# Point defects in crystals that contain oxygen: gap between filled and empty levels and maximum atomic spin moment

Each row gives one of 17 point defects in crystals that contain oxygen. The columns hold the gap between filled and empty levels and maximum atomic spin moment, as calculated with PBEsol0 in the unnamed plane-wave code. Before these calculations, each structure had been relaxed with PBEsol.

| crystal | crystal structure | defect | gap between filled and empty levels (eV) | max. spin moment of an atom (μB) |
|---|---|---|---|---|
| Zr3GeO8 | I-42m | V-doped, cell of 24 atoms | 4.0 | 0.89 |
| ZrHfSiGeO8 | I-4 | Nb-doped, cell of 48 atoms | 3.5 | 0.53 |
| Ba4Ti2PtO10 | Cmce | H interstitial, cell of 35 atoms | 3.1 | 0.47 |
| NaLiNb2O6 | R3 | N-doped, cell of 40 atoms | 3.1 | 0.62 |
| Li5TaO5 | C2/m | W-doped, cell of 66 atoms | 2.3 | 0.40 |
| NiSb2O4 | P4_2/mbc | Ni vacancy, cell of 27 atoms | 2.3 | 1.69 |
| Zr2HfGeO8 | Pm | Nb-doped, cell of 24 atoms | 2.1 | 0.38 |
| Hf2TiVO8 | Pm | O vacancy (site 6 of 8), cell of 23 atoms | 2.0 | 0.74 |
| Na2Cu2TeO6 | C2/m | H interstitial, cell of 34 atoms | 2.0 | 0.73 |
| GaCuW2O8 | P2 | W vacancy (6-fold site), cell of 23 atoms | 1.9 | 0.85 |
| ScGa2InO6 | R3 | In vacancy, cell of 39 atoms | 1.6 | 0.61 |
| SiGeN2O | P2_1 | B-doped, cell of 30 atoms | 1.5 | 0.37 |
| Zr2HfTiO8 | C222 | Zr vacancy, cell of 35 atoms | 1.2 | 0.92 |
| La2O3 | C2/m | 25% Ba, −4.5% biaxial strain in the (11-20) plane | 1.0 | 0.52 |
| Li2FeCoO4 | R-3m | Cd-doped, cell of 32 atoms | 1.0 | 0.85 |
| SnSiO4 | P2 | Sn vacancy (site 1 of 2), cell of 35 atoms | 0.9 | 0.41 |
| ZnGa2O4 | spinel | Cu-doped, cell of 28 atoms | 0.0 | 0.64 |

V-doped Zr3GeO8 has the largest gap between filled and empty levels in the table, at 4.0 eV. Cu-doped ZnGa2O4 has the smallest, at 0.0 eV. No clear link between gap between filled and empty levels and maximum atomic spin moment appears here. Split the table into the 4 crystals that contain germanium and the rest. The mean gap between filled and empty levels is 2.8 eV for the first group and 1.7 eV for the second.